# Values of maximum shift of a host atom and gap between filled and empty levels calculated for point defects in crystals that contain barium

The table lists the maximum shift of a host atom and gap between filled and empty levels of 8 point defects in crystals that contain barium, calculated with PBE in GPAW.

```json
[
  {"crystal": "Ba3AlAs3", "crystal structure": "Cmce", "defect": "As-on-Al antisite, cell of 28 atoms", "max. shift of a host atom (Å)": 0.2, "gap between filled and empty levels (eV)": 0.4},
  {"crystal": "BaClF", "crystal structure": "P4/nmm", "defect": "Cl vacancy, cell of 23 atoms", "max. shift of a host atom (Å)": 0.0, "gap between filled and empty levels (eV)": 0.5},
  {"crystal": "Ba2ZrSnO6", "crystal structure": "P4/mmm", "defect": "F interstitial, cell of 31 atoms", "max. shift of a host atom (Å)": 1.7, "gap between filled and empty levels (eV)": 1.3},
  {"crystal": "BaCl2", "crystal structure": "fluorite", "defect": "Cu interstitial, cell of 25 atoms", "max. shift of a host atom (Å)": 0.1, "gap between filled and empty levels (eV)": 0.5},
  {"crystal": "BaSr3F8", "crystal structure": "Pm-3m", "defect": "Ba interstitial, cell of 25 atoms", "max. shift of a host atom (Å)": 0.3, "gap between filled and empty levels (eV)": 0.4},
  {"crystal": "BaI2", "crystal structure": "P-62m", "defect": "Ba interstitial, cell of 28 atoms", "max. shift of a host atom (Å)": 1.5, "gap between filled and empty levels (eV)": 0.0},
  {"crystal": "BaTe", "crystal structure": "rock salt", "defect": "Ba vacancy, cell of 31 atoms", "max. shift of a host atom (Å)": 0.1, "gap between filled and empty levels (eV)": 0.0},
  {"crystal": "Ba2TiSnO6", "crystal structure": "Fm-3m", "defect": "O interstitial, cell of 31 atoms", "max. shift of a host atom (Å)": 0.5, "gap between filled and empty levels (eV)": 2.7}
]
```

No consistent trend links the gap between filled and empty levels to the maximum shift of a host atom here.